## Crystals that contain boron: formation energy, elastic constant C13 and volume per atom

This table holds calculated formation energy, elastic constant C13 and volume per atom of 17 crystals that contain boron. Method: PET-OMat-S, program: UPET. Not every crystal here is known to be makeable. Calculations of this kind cannot settle that, and some of these crystals exist only on paper.

| crystal | formation energy (eV/atom) | C13 (GPa) | volume per atom (Å³) |
|---|---|---|---|
| Co3B (P-3m1) | 0.0416 | 191 | 9.595 |
| AlB4PN4 (R3m) | -0.6992 | 109 | 7.960 |
| GaBN2 (R3m) | -0.4759 | 101 | 8.797 |
| AlInB2N4 (P3m1) | -0.3850 | 98 | 9.422 |
| MgFe2B2 (I4/mmm) | -0.1719 | 97 | 9.981 |
| Al4InBN6 (P3m1) | -0.9175 | 96 | 10.726 |
| GaB4PN4 (R3m) | -0.4875 | 90 | 8.126 |
| Al3GaB2P6 (P31m) | -0.3453 | 43 | 17.523 |
| Ga5BP6 (P3m1) | -0.2885 | 39 | 19.283 |
| B6Sb5P (P3m1) | 0.3300 | 38 | 17.238 |
| Mg6Zn2BN (P4/mmm) | -0.0419 | 32 | 17.331 |
| GaB5P6 (P31m) | -0.3070 | 28 | 13.026 |
| NaInB2C2 (P-3m1) | 0.1829 | 22 | 11.146 |
| ScPb3B3 (R3m) | 0.6139 | 19 | 23.292 |
| LiCuSi2B2 (P-3m1) | 0.1501 | 16 | 12.557 |
| Na4BN2Cl (P4/mmm) | -0.7283 | 0 | 26.183 |
| BSbP2 (R3m) | 0.2056 | -5 | 19.654 |

The highest elastic constant C13 belongs to Co3B (191 GPa), the lowest to BSbP2 (-5 GPa). Where the volume per atom is larger, the elastic constant C13 is usually lower.

The trend fails for Al3GaB2P6 against NaInB2C2. Volume per atom: 17.523 Å³ and 11.146 Å³. Elastic constant C13: 43 GPa and 22 GPa. So Al3GaB2P6 has the larger volume per atom, yet its elastic constant C13 is higher. For Co3B and AlInB2N4 the volume per atom is close, 9.595 Å³ and 9.422 Å³, while the elastic constant C13 is clearly apart, 191 GPa and 98 GPa.